Computed density, density of states near the Fermi level and mean nearest-neighbour distance for crystals that contain tin

The following table summarizes the density, density of states near the Fermi level and mean nearest-neighbour distance of 11 crystals that contain tin, as calculated with CP2K 2026.2 at the optB88-vdW level. Unlike the other columns, the mean atomic mass is determined by the composition alone and was not calculated.

| crystal | structure | density (g/cm³) | DOS within 0.2 eV of the Fermi level (states/eV per atom) | mean nearest-neighbour distance (Å) | mean atomic mass (u) |
|---|---|---|---|---|---|
| Hg3Pt2Sn | R3m | 13.1 | 0.5 | 2.7931 | 185.11 |
| Hf2SnC | P6_3/mmc | 11.5 | 0.4 | 2.4814 | 121.93 |
| Cd3Pt2Sn | R3m | 10.3 | 0.5 | 2.7767 | 141.02 |
| Ga3Pt2Sn | R3m | 9.9 | 0.4 | 2.6252 | 119.67 |
| SnO2 | fluorite | 7.2 | 0.0 | 2.2434 | 50.24 |
| Sn5C3 | Cm | 6.0 | 0.2 | 2.2985 | 78.70 |
| NbSnSe4 | C2/m | 5.6 | 0.5 | 2.6635 | 87.92 |
| Sc2GeSnTe5 | R3m | 5.4 | 0.2 | 2.9030 | 102.14 |
| TiSn2Se3S3 | Cm | 4.7 | 0.2 | 2.5799 | 68.71 |
| Si3Sn2C5 | R3m | 4.6 | 0.1 | 1.8846 | 38.17 |
| MoSnS4 | Cm | 4.4 | 0.3 | 2.4634 | 57.15 |

Crystals with a larger mean nearest-neighbour distance tend to have a higher mean atomic mass as well. Contrary to this tendency, NbSnSe4 has a larger mean nearest-neighbour distance than Hf2SnC (2.6635 Å against 2.4814 Å), while its mean atomic mass is lower (87.92 u against 121.93 u). A similar mean nearest-neighbour distance does not imply a similar mean atomic mass, as shown by Hf2SnC (2.4814 Å, 121.93 u) and MoSnS4 (2.4634 Å, 57.15 u). The mean nearest-neighbour distance ranges from 1.8846 Å for Si3Sn2C5 to 2.9030 Å for Sc2GeSnTe5.